For 12 crystals of two elements, the formation energy and mean nearest-neighbour distance given here come from PBEsol+D3(BJ) calculations run in Quantum ESPRESSO.

```
crystal               formation energy (eV/atom)  mean nearest-neighbour distance (Å)
Sb2Te3 (R-3m)                              -0.11                               3.0011
Na2Se (antifluorite)                       -1.06                               2.8781
HgSe (rock salt)                           -0.11                               2.8020
HgS (rock salt)                            -0.18                               2.6976
Mg3As2 (Pn-3m)                             -0.41                               2.6355
HgO (I4/mmm)                               -0.26                               2.4034
BAs (wurtzite)                             -0.02                               2.0490
BP (wurtzite)                              -0.44                               1.9387
SiO2 (rutile)                              -2.90                               1.7618
SiO2 (Ama2)                                -2.88                               1.6193
SiO2 (P6_222)                              -2.88                               1.6133
BN (wurtzite)                              -1.43                               1.5545
```

In general, the formation energy is higher where the mean nearest-neighbour distance is larger. Na2Se and BAs go against this tendency: Na2Se has the larger mean nearest-neighbour distance (2.8781 Å against 2.0490 Å), yet its formation energy is lower (-1.06 eV/atom against -0.02 eV/atom). The same deviation occurs for SiO2 (rutile) and BN. With a mean nearest-neighbour distance of 1.7618 Å against 1.5545 Å, SiO2 (rutile) has the larger mean nearest-neighbour distance, while its formation energy (-2.90 eV/atom) is lower than that of BN (-1.43 eV/atom). The mean nearest-neighbour distances span 1.5545 Å (BN) to 3.0011 Å (Sb2Te3). The series BN 1.5545 Å, BP 1.9387 Å, BAs 2.0490 Å replaces one element by the next in its group, and the mean nearest-neighbour distance increases each time.